# Computed density of states near the Fermi level and outward shift of the neighbours of point defects in crystals that contain yttrium

Below are density of states near the Fermi level and outward shift of the neighbours of 14 point defects in crystals that contain yttrium. They come from PBE calculations run in the unnamed code.

```
crystal     crystal structure                                            defect  DOS within 0.4 eV of the Fermi level (states/eV per atom)  mean outward shift of neighbours (Å)
Y2ZnPt                 P4/mmm                      Zn vacancy, cell of 31 atoms                                                        0.7                                 -0.01
LaYNi2C4                 Pmm2                La-on-Y antisite, cell of 32 atoms                                                        0.4                                  0.07
Y2Ga8Co                P4/mmm        Ga vacancy (site 2 of 3), cell of 32 atoms                                                        0.3                                 -0.03
YIn3               Cu3Au type                Y-on-In antisite, cell of 32 atoms                                                        0.5                                  0.02
YGa5Co                 P4/mmm                      Co vacancy, cell of 27 atoms                                                        0.4                                 -0.05
YZrCl2                      –               Zr vacancy, sheet, cell of 35 atoms                                                        0.7                                 -0.04
YS                  rock salt                       S vacancy, cell of 31 atoms                                                        0.5                                  0.02
YZr2Hf                   P3m1        Zr vacancy (site 2 of 6), cell of 47 atoms                                                        1.2                                 -0.04
Ba2YCu3O8              P4/mmm        Cu vacancy (6-fold site), cell of 27 atoms                                                        0.7                                  0.16
Y3Ti3Al2C2               P4mm        Al vacancy (8-fold site), cell of 29 atoms                                                        0.8                                  0.01
YTiSi                  P4/nmm                      Si vacancy, cell of 23 atoms                                                        1.1                                  0.02
Y2BiO2                 I4/mmm                       O vacancy, cell of 24 atoms                                                        0.2                                  0.10
GdYSb2                   R-3m                       Y vacancy, cell of 27 atoms                                                        0.4                                 -0.01
YNi5                   P6/mmm  Y-on-Ni antisite (6-fold site), cell of 36 atoms                                                        1.0                                  0.14
```

Knowing the density of states near the Fermi level of a crystal here says little about its outward shift of the neighbours.